### Results for crystals of 5 elements: band gaps

The band gaps in the following table are calculated values. They were obtained with r2SCAN in GPAW 26.7.0 for 10 crystals of 5 elements. The column with the mean atomic mass was not calculated in the simulations but taken from the formula of each crystal.

```
crystal        structure  mean atomic mass (u)  band gap (eV)
Cd2Pb2TeSe2S          Pm                119.60           0.61
Mg2ZnCdHg2Te6     Pmn2_1                116.10           1.12
GaCuHg2Se3S           Cm                100.43           0.00
Cs2CdPbBr3Cl3       Pmmm                 93.15           1.48
HfTiTa4Nb2C8         P-1                 77.00           0.00
Si2Ge3SnPbC         Pmm2                 76.50           0.00
Zr3HfNbC3N2         Imm2                 60.91           0.00
LuYTaNbO8             P2                 55.48           4.02
MnCo2Ni4PtB8          Cm                 43.07           0.00
ZnCdSiGeO6            R3                 37.45           3.17
```

If you split the table into the 3 crystals that contain carbon and the rest, the mean band gap is 0.00 eV for the first group and 1.49 eV for the second. The mean atomic mass does not follow the band gap in any clear way here. Calculations of this kind do not tell us whether all of these crystals can be made. Some of them exist only on paper.